### A comparison of maximum atomic spin moment and gap between filled and empty levels across point defects in crystals that contain chlorine

Listed below are 13 point defects in crystals that contain chlorine, each with its maximum atomic spin moment and gap between filled and empty levels, all calculated with PBE as implemented in the unnamed plane-wave code.

| crystal | crystal structure | defect | max. spin moment of an atom (μB) | gap between filled and empty levels (eV) |
|---|---|---|---|---|
| NaLiBrCl | R3m | Se-doped, −1.5% biaxial strain in the (0001) plane, cell of 28 atoms | 0.48 | 0.00 |
| MgMnZn2Cl8 | – | Al-doped, sheet, cell of 36 atoms | 4.19 | 0.00 |
| LaClO | P4/nmm | S-doped, cell of 48 atoms | 0.62 | 0.47 |
| Ti2Br3Cl3 | – | Pb-doped, sheet, cell of 32 atoms | 0.79 | 0.00 |
| CoCl2 | – | Cl vacancy, sheet, cell of 35 atoms | 2.48 | 0.00 |
| Na3ScCl6 | P2_1/c | Zr-doped, cell of 40 atoms | 0.53 | 0.13 |
| Cd2AgCCl | P4mm | Ni-doped, cell of 30 atoms | 0.61 | 0.00 |
| Cs2PtCl6 | Fm-3m | S-doped, cell of 36 atoms | 0.46 | 0.00 |
| ScCl3 | – | Te-doped, sheet, cell of 32 atoms | 0.49 | 0.75 |
| Na4Li2MnCl8 | I4/mmm | Li-on-Na antisite, cell of 30 atoms | 4.38 | 2.47 |
| TiCl3 | – | Hg-doped, sheet, cell of 32 atoms | 0.74 | 0.04 |
| CsCaCl3 | Cmmm | 25% Y, −1.5% biaxial strain in the (110) plane | 0.35 | 0.00 |
| Ba2BiSbCl2O4 | Amm2 | Cl vacancy (21-fold site), cell of 29 atoms | 0.02 | 0.28 |

Of the crystals listed, the Li-on-Na antisite in Na4Li2MnCl8 has the largest maximum atomic spin moment, at 4.38 μB, and the Cl vacancy in Ba2BiSbCl2O4 the smallest maximum atomic spin moment, at 0.02 μB. Comparing the maximum atomic spin moment with the gap between filled and empty levels across the table reveals no consistent pattern.